Crystals of three elements: effective hole mass and band gap

Calculations with HSE06 in VASP 6.6.1 give the effective hole mass and band gap shown here. The set holds 10 crystals of three elements. The structures were relaxed beforehand with r2SCAN, a different method. Unlike the other values, the mean atomic mass is not computed. It is read off the formula.

| crystal | hole mass (mₑ) | band gap (eV) | mean atomic mass (u) |
|---|---|---|---|
| B6AsP5 (Cm) | 0.28 | 1.9 | 24.6 |
| ZnPbSe2 (Pmn2_1) | 0.67 | 1.9 | 107.6 |
| Cd6SeS5 (P3m1) | 0.46 | 1.7 | 76.1 |
| Nb2MoO8 (Cmm2) | 2.14 | 2.5 | 37.3 |
| PtSbAs (P2_13) | 0.17 | 0.3 | 130.6 |
| Cu2SiSe3 (Cc) | 0.33 | 1.4 | 65.3 |
| Mg2TaN3 (C2/m) | 0.49 | 2.1 | 45.3 |
| V2MoO8 (Cmm2) | 1.81 | 2.0 | 29.6 |
| B3Sb2As (P3m1) | 0.22 | 1.3 | 58.5 |
| B3AsP2 (P3m1) | 0.26 | 1.8 | 28.2 |

Nb2MoO8 has the largest effective hole mass in the table, at 2.14 mₑ. PtSbAs has the smallest effective hole mass, at 0.17 mₑ. In most cases, the band gap is larger when the effective hole mass is larger. This is a tendency, not a law. Take Cd6SeS5 and B6AsP5. Cd6SeS5 has the larger effective hole mass, 0.46 mₑ against 0.28 mₑ. But its band gap is smaller, 1.7 eV against 1.9 eV. A mean effective hole mass of 0.23 mₑ holds for the 4 crystals that contain arsenic. The remaining crystals average 0.98 mₑ.